Values of elastic constant C44, longitudinal speed of sound, Poisson's ratio and volume per atom were computed with LDA in the unnamed code for 20 crystals that contain oxygen. They are listed below.

```
crystal	C44 (GPa)	longitudinal speed of sound (km/s)	Poisson's ratio	volume per atom (Å³)
MoO3 (ReO3 type)	63.4	9.43	0.2834	13.335
TcO3 (ReO3 type)	70.1	9.37	0.2786	12.706
MgTiO3 (R-3)	88.1	8.82	0.2833	9.874
YScAl2O6 (R3)	91.2	8.39	0.2939	10.232
NbAlSiGeO8 (I-4m2)	51.7	8.31	0.3603	9.901
YSc2AlO6 (R3)	87.2	8.23	0.3135	11.068
MgGeO3 (R-3)	93.4	8.10	0.2644	9.470
OsO3 (ReO3 type)	68.7	7.55	0.2915	12.693
MgO (wurtzite)	66.8	7.07	0.3542	11.390
LaNbGe2O8 (I-4m2)	54.0	6.97	0.3442	12.333
LaFeO3 (cubic perovskite)	96.5	6.81	0.3034	10.648
ScGaIn2O6 (R3)	72.5	6.77	0.3286	11.305
IrO2 (Pa-3)	183.6	6.55	0.3010	9.370
MgIn2O4 (spinel)	75.0	6.22	0.3193	12.409
ZnIn2O4 (spinel)	74.6	6.01	0.3277	12.273
Zn5CdS5O (P3m1)	24.9	4.93	0.3859	18.088
BaBiAsO6 (P312)	38.9	4.92	0.3207	14.921
CsRb2TaO8 (I-42m)	7.9	3.48	0.3303	16.136
Cs2RbTaO8 (I-42m)	10.0	3.23	0.3537	16.648
Cs3TaO8 (I-42m)	8.9	3.22	0.3406	17.328
```

- Crystals with a higher elastic constant C44 mostly have a smaller volume per atom.
- The trend is broken by MgIn2O4 and NbAlSiGeO8. With 75.0 GPa, MgIn2O4 has a higher elastic constant C44 than NbAlSiGeO8 with 51.7 GPa, but the volume per atom of MgIn2O4 (12.409 Å³) is larger than that of NbAlSiGeO8 (9.901 Å³).
- For the 3 crystals that contain tantalum, the mean elastic constant C44 is 8.9 GPa. The rest have a mean of 76.5 GPa.

With LDA, volumes tend to come out slightly too small, so the calculated densities are slightly too high.